Sheets that contain selenium: ionisation energy, electron affinity and minimum direct gap

Take 9 sheets that contain selenium. Their ionisation energy, electron affinity and minimum direct gap, as listed below, were obtained from LDA calculations in GPAW 26.7.0 with local orbitals. The atoms were not relaxed in these runs. That step had been done before, with PBE+D3(BJ).

```
crystal	form	ionisation energy (eV)	electron affinity (eV)	minimum direct gap (eV)
As2Se3	single layer	5.2	3.713	1.73
GaSe	3 layers	5.3	4.207	1.14
AgBiP2Se6	single layer	5.6	4.295	1.36
MoTeSe	2 layers	5.7	4.680	1.28
InSe	2 layers	5.7	4.762	0.99
Sb2TeSe2	3 layers	5.1	4.785	0.31
HfSe2	single layer	5.6	5.285	1.24
ZrHfSe3S	single layer	5.8	5.441	0.38
ZrSeS	single layer	5.9	5.488	1.03
```

As2Se3 has the largest minimum direct gap here, 1.73 eV. Sb2TeSe2 has the smallest, 0.31 eV. The minimum direct gap and the electron affinity tend to go opposite ways. A larger minimum direct gap usually comes with a smaller electron affinity. There can be exceptions. Not every pair follows this. For ZrSeS, the minimum direct gap is 1.03 eV, above the 0.31 eV of Sb2TeSe2. But the electron affinity of ZrSeS is 5.488 eV, which is larger than the 4.785 eV of Sb2TeSe2.